Calculated density of states near the Fermi level, bulk modulus, mean nearest-neighbour distance and Young's modulus for elemental crystals

This table collects calculated density of states near the Fermi level, bulk modulus, mean nearest-neighbour distance and Young's modulus for 12 elemental crystals. The method throughout is r2SCAN, and the program is the unnamed code.

```
crystal	structure	DOS within 0.2 eV of the Fermi level (states/eV per atom)	bulk modulus (GPa)	mean nearest-neighbour distance (Å)	Young's modulus (GPa)
Na	hcp	0.456	8	3.76	8
Li	bcc	0.437	13	3.01	12
Sn	R-3	0.137	40	2.87	62
Sn	diamond	0.031	43	2.84	63
Sc	fcc	1.929	52	3.29	48
Sb	bcc	0.591	65	3.27	64
Hf	P6/mmm	0.701	112	2.94	173
Nb	bcc	1.448	175	2.86	78
Nb	Fd-3m	0.964	176	2.86	131
Co	Fd-3m	0.782	205	2.42	246
Re	fcc	0.780	386	2.75	517
Os	hcp	0.554	430	2.68	692
```

The highest Young's modulus in the table belongs to Os (692 GPa). The lowest Young's modulus belongs to Na (8 GPa). The bulk modulus and the Young's modulus tend to go together here. Where the bulk modulus is higher, the Young's modulus is mostly higher as well. One exception is Sc. Its bulk modulus is higher than that of Sn (R-3) (52 GPa against 40 GPa), yet its Young's modulus is lower (48 GPa against 62 GPa).